# Minimum direct gaps of crystals of three elements

Listed below are the minimum direct gaps of 13 crystals of three elements, as calculated with HSE06@PBE in GPAW. All structures were first relaxed with r2SCAN+D3(BJ), and these relaxed structures were used here. The column for mean atomic mass comes straight from the formula of each crystal, not from the calculations.

```
crystal     structure  mean atomic mass (u)  minimum direct gap (eV)
Sb4Te3Se3          Cm                 110.7                     0.22
In2TeSe        P6_3mc                 109.1                     0.68
MoTeSe          P-6m2                 100.8                     0.98
HgPbSe2           R3m                 141.4                     1.22
W4Te3Se5           Cm                 126.1                     1.46
NbI2O              C2                  90.7                     1.80
B2PN             Amm2                  16.7                     1.91
AgNO2            Imm2                  38.5                     3.29
BPS4             I222                  28.3                     3.32
LaIO           P4/nmm                  93.9                     5.17
CaPbF4         P4/nmm                  53.9                     5.28
H2SeO3             P1                  21.5                     6.19
H2SO4      P2_12_12_1                  14.0                     8.55
```

At the top end of the minimum direct gap range stands H2SO4 with 8.55 eV. The bottom end is Sb4Te3Se3 with 0.22 eV. Crystals with a larger minimum direct gap mostly have a lower mean atomic mass, though not every pair follows this. Against this tendency, CaPbF4 has a larger minimum direct gap than B2PN (5.28 eV against 1.91 eV) but a higher mean atomic mass (53.9 u against 16.7 u). Averaged over the 4 crystals that contain tellurium, the minimum direct gap is 0.83 eV, against 4.08 eV for the rest.